**Calculated gap between filled and empty levels and maximum atomic spin moment for point defects in crystals that contain oxygen**

Below are the gap between filled and empty levels and maximum atomic spin moment of 10 point defects in crystals that contain oxygen, all computed with PBEsol+U using SIESTA.

```
crystal,crystal structure,defect,gap between filled and empty levels (eV),max. spin moment of an atom (μB)
Zr2N2O,Immm,"10% V, +3% biaxial strain in the (100) plane",1.353,0.99
Li4H3BrO3,P2_1/m,6.25% Co,0.812,1.86
CsCuO2,Cmcm,12.5% Zn,0.411,0.22
CdTiO3,R-3,16.7% N,0.164,0.64
NiO2,–,"Ni vacancy, sheet, cell of 35 atoms",0.040,0.64
ZrHf2TiO8,Pmm2,12.5% N,0.000,0.77
ZnSnO3,R-3,"Fe-doped, cell of 40 atoms",0.000,3.82
TiSiO4,F-43m,"Si vacancy, cell of 23 atoms",0.000,0.85
TiO2,I4_1/amd,"Al-doped, +2.4% biaxial strain in the (001) plane, cell of 24 atoms",0.000,0.13
Li2Ti6O13,C2/m,7.69% N,0.000,0.63
```

Across these crystals, gap between filled and empty levels and maximum atomic spin moment do not follow each other in any clear way.